Each row is one of 16 point defects in crystals that contain tin. The columns give distance to the site's neighbours and change in volume per atom. Every value was calculated with PBE+D3(BJ), using VASP.

```
crystal,crystal structure,defect,mean distance to neighbours (Å),change in volume (%)
TiSn3Se8,C2/m,12.5% Sb,2.7950,3.691
PtSnSeS3,P3m1,"Bi-doped, −0.8% biaxial strain in the (0001) plane, cell of 24 atoms",3.0627,2.247
Hf2Sn2Se5S3,Pm,"Te-doped, cell of 24 atoms",2.9003,1.641
Sn2Se3S,P2/m,25% Sb,2.7083,0.935
Sn2SeS3,C2/m,16.7% As,2.7538,0.934
SnPbI4,R-3m,"Sb-doped, cell of 24 atoms",3.1365,0.436
SnSeS,P6_3mc,"25% Sb, +1.6% biaxial strain in the (0001) plane",2.7895,-0.001
PtSnTe4,P2/m,"Ta-doped, cell of 24 atoms",2.7834,-0.223
SnP2O6,R3,12.5% Si,1.6102,-0.627
SnPbO2,P4/nmm,"12.5% N, +1.6% biaxial strain in the (001) plane",2.2905,-0.898
SnSe2,CdI2 type,"In-doped, cell of 27 atoms",2.7703,-1.347
TiSnSe4,P3m1,"As-doped, cell of 24 atoms",2.5715,-1.513
HfSnSeS3,P3m1,"Nb-doped, cell of 24 atoms",2.5607,-2.230
PtSnSe3S,P3m1,"P-doped, cell of 24 atoms",2.6107,-2.360
Hf2PtSnS8,P2/m,12.5% As,2.7234,-2.927
SnO,P4/nmm,25% Sb,2.1811,-5.444
```

The largest change in volume per atom belongs to TiSn3Se8 with 12.5% Sb, at 3.691 %. The smallest belongs to SnO with 25% Sb, at -5.444 %. The distance to the site's neighbours and the change in volume per atom tend to rise together. Crystals with a larger distance to the site's neighbours mostly have a larger change in volume per atom. Hf2PtSnS8 with 12.5% As goes against this trend. Its distance to the site's neighbours is larger than that of SnP2O6 with 12.5% Si, 2.7234 Å against 1.6102 Å. Yet its change in volume per atom is smaller, -2.927 % against -0.627 %.